Crystals that contain platinum: net spin moment per atom, degree of spin polarisation near the Fermi level and density of states near the Fermi level

Each row is one of 9 crystals that contain platinum. The columns give the net spin moment per atom, degree of spin polarisation near the Fermi level and density of states near the Fermi level. These are calculated values (r2SCAN, VASP).

| crystal | structure | net moment per atom (μB) | degree of spin polarisation (%) | DOS within 0.2 eV of the Fermi level (states/eV per atom) |
|---|---|---|---|---|
| Fe3Pd3Pt2 | P-4m2 | 1.411 | 56 | 0.707 |
| Fe3Co3Pt2 | P-4m2 | 1.910 | 62 | 0.658 |
| MnPtSn | P4_2/mmc | 1.483 | 5 | 0.351 |
| Co7Pt | Fm-3m | 1.710 | 67 | 0.820 |
| Co4NiCu2Pt | P2/m | 1.064 | 68 | 0.826 |
| HoPtSb | half-Heusler | 1.259 | 89 | 2.030 |
| MnNiPdPt | P2/m | 1.340 | 44 | 0.588 |
| SmGa3Pt | I-4m2 | 1.164 | 55 | 0.963 |
| Co3Ni2Pt2 | I4/mmm | 1.133 | 68 | 0.958 |

The density of states near the Fermi level spans from 0.351 states/eV per atom for MnPtSn to 2.030 states/eV per atom for HoPtSb. Compare the degree of spin polarisation near the Fermi level and density of states near the Fermi level columns. Mostly, where the degree of spin polarisation near the Fermi level is higher, the density of states near the Fermi level is higher too. Not all crystals follow it. Co7Pt has a higher degree of spin polarisation near the Fermi level than SmGa3Pt, 67 % versus 55 %. Its density of states near the Fermi level, however, is lower: 0.820 states/eV per atom versus 0.963 states/eV per atom.